I computed the band gaps for 15 crystals that contain cadmium with HSE06@PBE, using GPAW 26.7.0, and collect the results in the following table. The geometries come from a prior relaxation with PBEsol. The mean atomic mass is not a result of my calculations. It follows directly from the formula.

```
crystal      structure  band gap (eV)  mean atomic mass (u)
CdAl2O4            R3m          4.057                  32.9
CaZnCd2F8         Immm          5.722                  40.2
MgZn2CdS4         Amm2          3.031                  49.5
CdAgAsO4          Cmcm          1.768                  51.3
GaIn3Cd2O8        R-3m          2.485                  54.8
Mg3CdI2N2         Cmm2          1.660                  58.4
Cd3Br2Cl2F2       Fmmm          3.546                  67.3
Cd6SeS5             Cm          1.905                  76.1
Cd7HgS8             Cm          1.885                  77.7
Cd2Sn2SeS3          Cm          0.589                  79.7
MgCd2Se3          P3m1          1.871                  81.0
ZnCdSe2         P6_3mc          1.613                  83.9
K4CdBi2           R-3m          0.884                  98.1
Cd3HgSe4            Pm          1.010                 106.7
ZnCdSnTe3         P3m1          0.924                 113.2
```

The mean atomic mass and the band gap tend to move in opposite directions: where the mean atomic mass is higher, the band gap is mostly smaller. I note an exception in Cd3Br2Cl2F2 and CdAgAsO4: Cd3Br2Cl2F2 has the higher mean atomic mass (67.3 u, against 51.3 u for CdAgAsO4), while its band gap of 3.546 eV is larger than the 1.768 eV of CdAgAsO4. I find the largest band gap for CaZnCd2F8 (5.722 eV) and the smallest for Cd2Sn2SeS3 (0.589 eV).

Calculations of this kind do not show whether all of these crystals can be made, and some exist only on paper.